**Crystals of space group P-3m1 that contain tellurium, calculated elastic constant C33 and elastic constant C12**

The table lists the elastic constant C33 and elastic constant C12 of 8 crystals of space group P-3m1 that contain tellurium, calculated with MACE-MPA-0 in MACE 0.3.16.

```json
[
  {"crystal": "Sr2CaTe3", "C33 (GPa)": 55, "C12 (GPa)": 18.30},
  {"crystal": "Mg3Te2Se", "C33 (GPa)": 90, "C12 (GPa)": 29.23},
  {"crystal": "Mg3Te2S", "C33 (GPa)": 93, "C12 (GPa)": 34.03},
  {"crystal": "Mn3CdTe4", "C33 (GPa)": 55, "C12 (GPa)": 36.95},
  {"crystal": "Y2SbTe2S", "C33 (GPa)": 46, "C12 (GPa)": 41.90},
  {"crystal": "Bi2SbTe2S", "C33 (GPa)": 49, "C12 (GPa)": 42.05},
  {"crystal": "HgPt2Te3", "C33 (GPa)": 53, "C12 (GPa)": 48.96},
  {"crystal": "AlAuTe2", "C33 (GPa)": 98, "C12 (GPa)": 58.14}
]
```

Within this set, the elastic constant C12 does not follow the elastic constant C33 in any clear way. Of the crystals listed, AlAuTe2 has the highest elastic constant C12 (58.14 GPa) and Sr2CaTe3 the lowest elastic constant C12 (18.30 GPa).